The table lists the band gaps of 13 crystals that contain gallium, calculated with AM05 in Quantum ESPRESSO. The structures were relaxed beforehand with PBEsol, a different method. The mean atomic mass is not a calculated result but follows from the formula.

| crystal | structure | mean atomic mass (u) | band gap (eV) |
|---|---|---|---|
| ScGa2InO6 | R3 | 39.52 | 2.79 |
| ScGa5N6 | Cm | 39.80 | 2.16 |
| Al2GaP3 | Cc | 36.10 | 1.51 |
| YAl2Ga2InN6 | C2 | 40.10 | 1.45 |
| GaInO3 | C2/m | 46.51 | 1.40 |
| GaP | wurtzite | 50.35 | 1.31 |
| AlGaAsP | Pm | 50.65 | 1.24 |
| GaInCdSe4 | I-4 | 87.55 | 1.14 |
| GaCuO2 | P6_3/mmc | 41.32 | 0.94 |
| GaP | R-3m | 50.35 | 0.74 |
| Ga2InN3 | P-3m1 | 49.38 | 0.37 |
| GaFe2Ru | Heusler | 70.62 | 0.00 |
| GaSb | wurtzite | 95.74 | 0.00 |

A larger band gap tends to go with a lower mean atomic mass. GaP (wurtzite) and GaCuO2 are an exception. With 1.31 eV against 0.94 eV, GaP (wurtzite) has the larger band gap, yet its mean atomic mass of 50.35 u is higher than the 41.32 u of GaCuO2. These calculations say nothing about whether each crystal can be made, and some of them have only been proposed on paper.